Calculated density of states near the Fermi level and work function for films with (110) faces

Below you'll find density of states near the Fermi level and work function for 14 films with (110) faces. These are calculated values (r2SCAN+rVV10, run in VASP). Structural relaxation was done separately, with r2SCAN, before any of these values were calculated.

```
crystal        crystal structure    film  DOS within 0.2 eV of the Fermi level (states/eV per atom)  work function (eV)
RhO2(110)                 rutile   9.5 Å                                                        0.8               6.680
PtRu(110)                 P4/mmm   5.7 Å                                                        1.3               5.237
Al2RhIr(110)              P4/mmm   8.4 Å                                                        0.4               5.094
Ir(110)                      fcc  12.2 Å                                                        1.2               5.059
NiRu(110)                 P4/mmm  10.9 Å                                                        1.4               4.967
CdO(110)               rock salt   5.0 Å                                                        0.3               4.915
FeSi2(110)              fluorite   5.7 Å                                                        0.7               4.900
ZnRu2Ge(110)              P4/mmm   4.2 Å                                                        1.5               4.787
PtSn4(110)                  Ccce  11.2 Å                                                        0.4               4.261
ScZn(110)              CsCl type  14.0 Å                                                        1.0               4.000
LiSc2Pt(110)             Heusler   9.2 Å                                                        1.0               3.848
SrPd2BiP(110)               I4mm   4.4 Å                                                        0.5               3.773
ScS(110)               rock salt   9.1 Å                                                        0.7               3.008
HfTiN2(110)               P4/mmm   8.8 Å                                                        0.5               2.230
```

There's no clear trend linking the density of states near the Fermi level to the work function among these crystals. The mean work function is 3.619 eV among the 3 crystals that contain scandium and 4.718 eV among the remaining ones.